**Calculated volume per atom, density and lattice parameter c of crystals of space group P4/mmm that contain oxygen**

For 6 crystals of space group P4/mmm that contain oxygen, the volume per atom, density and lattice parameter c given below were obtained from LDA+U calculations performed with the unnamed code. The mean atomic mass was obtained from the formula and not from the calculations. These results do not imply that all of the crystals can be prepared. Calculations of this kind are silent on that question, and some of the structures are hypothetical.

| crystal | volume per atom (Å³) | density (g/cm³) | mean atomic mass (u) | c (Å) |
|---|---|---|---|---|
| SrCaNb2O6 | 12.49 | 5.444 | 41 | 3.9708 |
| Sr2HfTiO6 | 12.50 | 6.610 | 50 | 3.9903 |
| SrCaHf2O6 | 13.31 | 7.244 | 58 | 4.0522 |
| HfTiPb2O6 | 12.70 | 9.634 | 74 | 4.0144 |
| SrCaTi2O6 | 11.33 | 4.684 | 32 | 3.8388 |
| SrCaZr2O6 | 13.58 | 4.965 | 41 | 4.0797 |

The ranking by lattice parameter c coincides with the ranking by volume per atom for every crystal in the table. For the 3 crystals that contain titanium, the mean volume per atom amounts to 12.18 Å³. The remaining crystals average 13.13 Å³.